## Point defects in crystals that contain titanium: calculated distance to the site's neighbours and change in volume per atom

Calculations were carried out with SevenNet 0.13.0 at the SevenNet-0 level for 7 point defects in crystals that contain titanium. The distance to the site's neighbours and change in volume per atom obtained are listed below.

| crystal | crystal structure | defect | mean distance to neighbours (Å) | change in volume (%) |
|---|---|---|---|---|
| Ti2SiGe | Pmmm | Al-doped, −1.2% biaxial strain in the (100) plane, cell of 32 atoms | 2.80 | 0.85 |
| HfTiC2 | P4/mmm | B-doped, cell of 32 atoms | 2.32 | 0.68 |
| ZrTi2Cr2N5 | R3m | Ni-doped, cell of 40 atoms | 2.07 | −2.45 |
| TiSi | Pnma | 25% Zn, +2.4% biaxial strain in the (100) plane | 2.63 | 1.82 |
| Hf3Ti2N5 | C2/m | C-doped, cell of 30 atoms | 2.19 | 0.30 |
| TiNb3N4 | P-6m2 | 25% C | 2.24 | 1.41 |
| Ti2NbAs2C | P3m1 | Bi-doped, cell of 24 atoms | 2.89 | 5.13 |

- Of all entries, Bi-doped Ti2NbAs2C has the largest change in volume per atom and Ni-doped ZrTi2Cr2N5 the smallest, with 5.13 % and −2.45 % respectively.
- The change in volume per atom and the distance to the site's neighbours are found to rise together in most cases.
- Not every pair fits. For TiSi with 25% Zn the change in volume per atom is 1.82 % and the distance to the site's neighbours is 2.63 Å. For Al-doped Ti2SiGe they are 0.85 % and 2.80 Å. The distance to the site's neighbours of TiSi with 25% Zn is smaller, although its change in volume per atom is larger.
- A mean change in volume per atom of −0.25 % is obtained for the 3 crystals that contain nitrogen, compared with 2.12 % for the rest.